## Computed volumes per atom for crystals that contain iron

Using MACE 0.3.16 at the MACE-MPA-0 level, the volumes per atom were worked out for 18 crystals that contain iron, as the table shows. The average atomic mass came from the formula alone, not from the calculations.

| crystal | mean atomic mass (u) | volume per atom (Å³) |
|---|---|---|
| FeSb3 (Im-3) | 105 | 23.82 |
| FePd3 (Fm-3m) | 94 | 15.02 |
| Fe7RhRe4Si4 (P-43m) | 84 | 12.08 |
| LaMnFeGe2 (I-4m2) | 79 | 18.16 |
| Ga2Fe3Ag3 (Pmmm) | 79 | 15.05 |
| Fe6PtGe (P4/mmm) | 75 | 12.63 |
| Fe2Ni5Pt (Cmmm) | 75 | 11.86 |
| FeWSi2 (Amm2) | 74 | 13.00 |
| Zr2FeCo3 (R-3m) | 69 | 14.09 |
| AlIn2Fe3Co6 (Immm) | 65 | 12.78 |
| Mn2FeNi (P4/mmm) | 56 | 12.02 |
| AlFeCo2 (Cmmm) | 50 | 11.68 |
| ZrFe6Si5Ge (P-6m2) | 49 | 12.55 |
| SrCaFeBiO6 (F-43m) | 49 | 13.67 |
| FeS2 (Pa-3) | 40 | 13.25 |
| FeNiB2 (I4_1md) | 34 | 7.80 |
| CrFeO3 (R-3) | 31 | 10.58 |
| Al2FeB6 (C2/m) | 19 | 8.12 |

Broadly, the crystals with the larger volumes per atom were also those with the higher mean atomic masses. One exception was SrCaFeBiO6 compared with Fe2Ni5Pt. Its volume per atom was larger, at 13.67 Å³ versus 11.86 Å³, but its mean atomic mass, at 49 u, was lower than the 75 u of Fe2Ni5Pt. A similar departure appeared when Zr2FeCo3 was set beside Fe7RhRe4Si4. Although the volume per atom of Zr2FeCo3 was larger, at 14.09 Å³ to 12.08 Å³, its mean atomic mass was lower, at 69 u against 84 u.